Surface energy and mean nearest-neighbour distance of 9 films that contain antimony, from SevenNet-0 calculations in SevenNet.

| crystal | crystal structure | film | surface energy (J/m²) | mean nearest-neighbour distance (Å) |
|---|---|---|---|---|
| Co2SbAs(010) | Cm | 11.0 Å | 0.921 | 2.351 |
| In3SbAsN(11-20) | P3m1 | 6.3 Å | 0.214 | 2.448 |
| AlGa2SbAs2(010) | Cm | 6.3 Å | 0.480 | 2.485 |
| AlIn2SbAs2(010) | Imm2 | 4.3 Å | 0.351 | 2.587 |
| CrSb2(010) | Pnnm | 10.3 Å | 0.635 | 2.655 |
| CrSb(11-20) | NiAs type | 8.0 Å | 0.903 | 2.664 |
| In4CdSb4S(11-20) | R3m | 9.1 Å | 0.267 | 2.739 |
| AlIn2Sb3(100) | I-4m2 | 6.8 Å | 0.343 | 2.758 |
| TaSb2(001) | C2/m | 14.3 Å | 1.329 | 2.851 |

Surface energy shows no clear dependence on mean nearest-neighbour distance among these crystals. Of all entries, TaSb2(001) has the highest surface energy and In3SbAsN(11-20) the lowest surface energy, with 1.329 J/m² and 0.214 J/m².